Computed maximum shift of a host atom and defect formation energy for silicon vacancies in crystals that contain tin

The table below lists the maximum shift of a host atom and defect formation energy of 8 silicon vacancies in crystals that contain tin, calculated with PBEsol in the unnamed plane-wave code.

```
crystal      crystal structure                                                defect  max. shift of a host atom (Å)  defect formation energy (eV)
Si4Ge3Sn4C5                 Pm            Si vacancy (site 2 of 4), cell of 31 atoms                          2.106                         0.859
Si4GeSn5                   R3m  Si vacancy (next to 3 Ge and 1 Sn), cell of 29 atoms                          1.941                        -0.572
Si3GeSn                    R3m            Si vacancy (site 1 of 6), cell of 29 atoms                          1.610                         2.561
Si5GeSnC                    Cm            Si vacancy (site 4 of 5), cell of 31 atoms                          0.921                         0.187
Si2GeSn                  P-6m2           Si vacancy (next to 4 Si), cell of 31 atoms                          0.589                         2.765
Si3Ge4Sn            I2_12_12_1            Si vacancy (site 1 of 3), cell of 31 atoms                          0.396                         2.298
Si2GeSnO8                 Imm2            Si vacancy (site 1 of 2), cell of 35 atoms                          0.334                        13.996
Si3SnO8                   C2/m            Si vacancy (site 2 of 2), cell of 47 atoms                          0.172                        13.948
```

Among these crystals, the defect formation energy is highest for the Si vacancy in Si2GeSnO8 (13.996 eV) and lowest for the Si vacancy in Si4GeSn5 (-0.572 eV). On the whole, the defect formation energy is lower where the maximum shift of a host atom is larger. Compared with the Si vacancy in Si4GeSn5, the Si vacancy in Si4Ge3Sn4C5 has the larger maximum shift of a host atom (2.106 Å against 1.941 Å) and nevertheless the higher defect formation energy (0.859 eV against -0.572 eV), contrary to the tendency. The defects considered are neutral. Their energies are given for atoms exchanged with the pure elements.